## Crystals that contain niobium, calculated volume per atom and density

The table lists volume per atom and density for 13 crystals that contain niobium, calculated with SevenNet-0 in SevenNet 0.13.0. Mean atomic masses follow from the chemical formulas and are not results of the calculations.

```
crystal       structure  volume per atom (Å³)  density (g/cm³)  mean atomic mass (u)
NbSiC2             P3m1                12.316            4.888                  36.3
Nb2O5              C2/m                14.695            4.291                  38.0
NbB2             P6/mmm                 9.358            6.774                  38.2
LiNbS2            P-6m2                16.042            4.243                  41.0
NbC         zinc blende                14.371            6.061                  52.5
NbN         zinc blende                13.744            6.459                  53.5
NbV5Ni2           P-4m2                13.518            7.140                  58.1
TaNb5C6             P-6                12.342            8.045                  59.8
NbBiO4             Cmmm                14.703            6.887                  61.0
Zr2TaNb2N5         Imm2                11.567            8.890                  61.9
Nb2B          CdI2 type                14.993            7.259                  65.5
TaNbBi2O8            Pm                14.752            7.690                  68.3
Ta4NbVN6            P-6                11.367           11.586                  79.3
```

- Ta4NbVN6 has the highest density in the table, 11.586 g/cm³. The lowest density, 4.243 g/cm³, belongs to LiNbS2.
- Where the mean atomic mass is higher, the density is mostly higher as well.
- The trend does not hold for LiNbS2 and NbSiC2. With 41.0 u against 36.3 u, the mean atomic mass of LiNbS2 is higher, while its density, 4.243 g/cm³ against 4.888 g/cm³, is lower.
- Although its atoms are heavier, LiNbS2 is the less dense of the two because they take up more room, 16.042 Å³ per atom against 12.316 Å³ for NbSiC2.
- Of the crystals listed, 4 contain tantalum. Their mean density is 9.053 g/cm³, compared with 6.000 g/cm³ for the others.